**Calculated densities of states near the Fermi level for crystals of four elements**

This table lists the densities of states near the Fermi level of 7 crystals of four elements, calculated with PBEsol in FLEUR. The geometries used here were obtained from an earlier relaxation with PBE. The mean atomic mass is determined by the formula and is therefore independent of the method used.

\begin{tabular}{lrr}
\hline
crystal & DOS within 0.2 eV of the Fermi level (states/eV per atom) & mean atomic mass (u) \\
\hline
TaNb2VN4 (R3m) & 0.60 & 59.2 \\
LaAlAu3Si (P2/m) & 0.39 & 130.8 \\
Ca3TiAs2C (P-6m2) & 1.06 & 47.1 \\
TiMoPb2O6 (Fm-3m) & 0.39 & 65.4 \\
TaWCN (Pmm2) & 0.09 & 97.7 \\
TiVMoN3 (P3m1) & 0.53 & 39.5 \\
CoNiPt2Si4 (Pm) & 0.26 & 77.5 \\
\hline
\end{tabular}

As a tendency, the density of states near the Fermi level is lower for crystals whose mean atomic mass is higher. LaAlAu3Si and CoNiPt2Si4 run against the tendency: with a mean atomic mass of 130.8 u against 77.5 u, LaAlAu3Si has the higher mean atomic mass, whereas its density of states near the Fermi level, 0.39 states/eV per atom against 0.26 states/eV per atom, is higher.